**Calculated formation energy, density of states near the Fermi level and mean nearest-neighbour distance of crystals of space group P3m1**

This table collects our LDA results for the formation energy, density of states near the Fermi level and mean nearest-neighbour distance of 14 crystals of space group P3m1. We run all calculations in the unnamed plane-wave code.

```
crystal      formation energy (eV/atom)  DOS within 0.2 eV of the Fermi level (states/eV per atom)  mean nearest-neighbour distance (Å)
Sn2TeSe2S                       -0.1556                                                      0.440                                 2.75
Pt2TeSe2S                       -0.0230                                                      0.508                                 2.53
Ge3Pb                            0.2097                                                      0.173                                 2.53
Re2TeSe2S                       -0.1229                                                      0.793                                 2.48
Pt2Se3S                         -0.4466                                                      0.217                                 2.47
FeCo5Pd2                         0.0952                                                      0.956                                 2.43
ReMoSe2S2                       -0.6075                                                      0.446                                 2.42
Fe3NiPdPt                        0.0326                                                      0.606                                 2.40
Ta3Co2NiSi3                     -0.4081                                                      0.418                                 2.36
Zr3Nb3C4                        -0.5672                                                      0.555                                 2.19
Hf3Nb3C4                        -0.5821                                                      0.568                                 2.18
Zr3Ti3C4                        -0.7183                                                      0.266                                 2.15
HfTiVN3                         -1.8349                                                      0.465                                 2.10
VWN2                            -0.8035                                                      0.795                                 1.87
```

Crystals with a larger mean nearest-neighbour distance mostly have a higher formation energy as well. The tendency does not hold for Sn2TeSe2S and FeCo5Pd2. Although Sn2TeSe2S has the larger mean nearest-neighbour distance of the two, 2.75 Å against 2.43 Å, its formation energy of -0.1556 eV/atom is lower than the 0.0952 eV/atom of FeCo5Pd2.

The comparison of Pt2Se3S with Fe3NiPdPt gives a further exception. Although Pt2Se3S has the larger mean nearest-neighbour distance, with 2.47 Å against 2.40 Å, its formation energy (-0.4466 eV/atom) is lower than the value for Fe3NiPdPt (0.0326 eV/atom). Sn2TeSe2S has the largest mean nearest-neighbour distance in the table, 2.75 Å, and VWN2 has the smallest mean nearest-neighbour distance, 1.87 Å.